Below are 17 films that contain silver with their ionisation energy and band gap, as calculated in GPAW 26.7.0 with PBE.

```
crystal,crystal structure,film,ionisation energy (eV),band gap (eV)
InAgS2(110),I-42d,6.3 Å,5.867,1.5
InAgSe2(110),I-42d,6.6 Å,5.649,1.3
Tl2Ag2AsCl(100),Pmn2_1,6.9 Å,4.486,0.9
GaAgSbCl(11-20),R3m,8.7 Å,5.219,1.5
Cu3AgO2(0001),R-3m,12.3 Å,5.325,0.8
LiAg3Cl4(100),C2/m,19.1 Å,6.020,1.6
Al2CuAgO4(11-20),P-6m2,4.4 Å,4.594,1.0
Li3AgBrCl3(100),I4mm,5.2 Å,6.349,3.2
Ag2O(111),Pn-3m,8.3 Å,5.148,0.5
CuAgS(010),Cmcm,13.7 Å,4.765,0.4
NaAgBrCl(11-20),R3m,4.1 Å,6.549,3.1
BaAg2S2(11-20),P-3m1,4.4 Å,3.921,1.2
AlAgSe2(110),I-42d,4.3 Å,6.139,2.6
NaAg4Br5(100),C2/m,6.0 Å,5.878,1.2
AgBr(001),rock salt,14.6 Å,5.425,0.8
TlAgTe(010),Pnma,9.9 Å,4.726,1.2
AgCl(001),rock salt,16.8 Å,5.547,1.0
```

Li3AgBrCl3(100) comes out with the largest band gap, at 3.2 eV, while CuAgS(010) has the smallest band gap, at 0.4 eV. There is a rough trend that the band gap is larger where the ionisation energy is higher.

The trend breaks for Cu3AgO2(0001) and BaAg2S2(11-20). Cu3AgO2(0001) has an ionisation energy of 5.325 eV and BaAg2S2(11-20) one of 3.921 eV, yet the band gap is 0.8 eV for Cu3AgO2(0001) and 1.2 eV for BaAg2S2(11-20), so smaller for Cu3AgO2(0001). The same happens with AgBr(001) and TlAgTe(010). Of the two, AgBr(001) has the higher ionisation energy (5.425 eV vs. 4.726 eV), while its band gap (0.8 eV) is smaller than that of TlAgTe(010) (1.2 eV). Averaged over the 4 crystals that contain bromine, the band gap is 2.1 eV. For the rest it is 1.2 eV.